**Calculated surface energy, density of states near the Fermi level and maximum atomic spin moment of films that contain cobalt**

The table below lists the surface energy, density of states near the Fermi level and maximum atomic spin moment of 12 films that contain cobalt, calculated with PBEsol in GPAW 26.7.0.

| crystal | crystal structure | film | surface energy (J/m²) | DOS within 0.2 eV of the Fermi level (states/eV per atom) | max. spin moment of an atom (μB) |
|---|---|---|---|---|---|
| MnCoP(010) | Pnma | 3.4 Å | 2.5 | 0.853 | 2.86 |
| Fe4Co(110) | I4/m | 4.4 Å | 3.0 | 1.132 | 2.85 |
| FeCo(010) | P2_1/m | 9.9 Å | 2.7 | 0.958 | 2.73 |
| Fe2Co3(001) | C2/m | 11.9 Å | 3.0 | 1.084 | 2.69 |
| TiCoO3(0001) | R-3 | 4.6 Å | 0.8 | 0.437 | 2.37 |
| Co4Rh(010) | Immm | 5.2 Å | 2.9 | 1.634 | 1.87 |
| Co4Ni(001) | Immm | 12.2 Å | 3.0 | 1.174 | 1.83 |
| Co6Ir(100) | C2/m | 12.4 Å | 2.6 | 1.193 | 1.80 |
| CoNiRu(010) | Pmm2 | 12.5 Å | 3.0 | 1.420 | 1.63 |
| Co2C(001) | Pnnm | 5.7 Å | 3.1 | 1.284 | 1.01 |
| CoCuO4(100) | Cmmm | 12.1 Å | 0.9 | 0.731 | 0.87 |
| ZrGaCo2(110) | Heusler | 4.2 Å | 1.8 | 0.678 | 0.00 |

No consistent tendency in the surface energy can be read from the maximum atomic spin moment for this set of crystals.